**Distance to the site's neighbours and change in volume per atom for a set of gallium-doped crystals**

Below, 14 gallium-doped crystals are compared by their distance to the site's neighbours and change in volume per atom. Every entry is a calculated result, obtained with PBEsol in VASP 6.6.1.

| crystal | crystal structure | defect | mean distance to neighbours (Å) | change in volume (%) |
|---|---|---|---|---|
| Si3Sn | P-4m2 | Ga-doped, cell of 32 atoms | 2.3960 | -1.498 |
| Si2GeSnC2 | P3m1 | Ga-doped, cell of 24 atoms | 2.3073 | -0.808 |
| Hf8Al3Ge | P422 | Ga-doped, cell of 24 atoms | 2.7862 | -0.351 |
| Al4SbAs3 | Cm | Ga-doped, +1.2% biaxial strain in the (10-10) plane, cell of 32 atoms | 2.5459 | -0.023 |
| Mg3Cd3Te5Se | P3m1 | Ga-doped, cell of 36 atoms | 2.7579 | 0.039 |
| TiO2 | P4_2/mnm | Ga-doped, cell of 24 atoms | 1.9831 | 0.048 |
| Si3Ge2Sn | P3m1 | Ga-doped, cell of 24 atoms | 2.4272 | 0.173 |
| ZnCdO2 | P3m1 | Ga-doped, cell of 36 atoms | 1.8996 | 0.185 |
| Ru | hcp | Ga-doped, cell of 36 atoms | 2.6944 | 0.221 |
| Si5Ge3 | P-43m | Ga-doped, cell of 32 atoms | 2.4120 | 0.353 |
| MnGeO3 | R-3 | Ga-doped, cell of 40 atoms | 2.1223 | 0.508 |
| WSi2 | I4/mmm | Ga-doped, cell of 27 atoms | 2.6388 | 0.620 |
| ZnS | R3m | Ga-doped, cell of 32 atoms | 2.4274 | 1.329 |
| SiCO4 | P2_1 | Ga-doped, cell of 24 atoms | 1.8282 | 16.069 |

No clear trend connects the change in volume per atom with the distance to the site's neighbours here.